Fermi velocity and shear modulus for a set of crystals that contain copper

The table lists the Fermi velocity and shear modulus of 10 crystals that contain copper. All values were calculated with PBE in the unnamed code.

```
crystal,mean Fermi velocity (×10⁵ m/s),shear modulus (GPa)
TiAlCu2 (P4/mmm),3.299,49.7
Ti2CuAg (P4mm),3.761,54.6
Al2CoCu (Heusler),5.394,63.3
Al2CoCu (P4/mmm),5.829,71.5
Zn2NiCu (Pmmm),6.561,41.5
CuAuSnBi (P3m1),7.928,19.2
AlNiCu2 (F-43m),7.938,36.0
NiCuAgSn (F-43m),7.994,25.3
Al2CuAg (P2/m),9.066,29.1
LiZnCu2 (P4/mmm),10.189,34.8
```

The table shows an inverse link. A higher shear modulus mostly comes with a lower Fermi velocity. Al2CoCu (P4/mmm) and TiAlCu2 go against this tendency. The shear modulus of Al2CoCu (P4/mmm) is higher, 71.5 GPa against 49.7 GPa. Yet its Fermi velocity is higher, 5.829 ×10⁵ m/s against 3.299 ×10⁵ m/s. Of all crystals in the table, Al2CoCu (P4/mmm) has the highest shear modulus, at 71.5 GPa. The lowest shear modulus belongs to CuAuSnBi, at 19.2 GPa. The 5 crystals that contain aluminium have a mean shear modulus of 49.9 GPa. For the others, the mean is 35.1 GPa.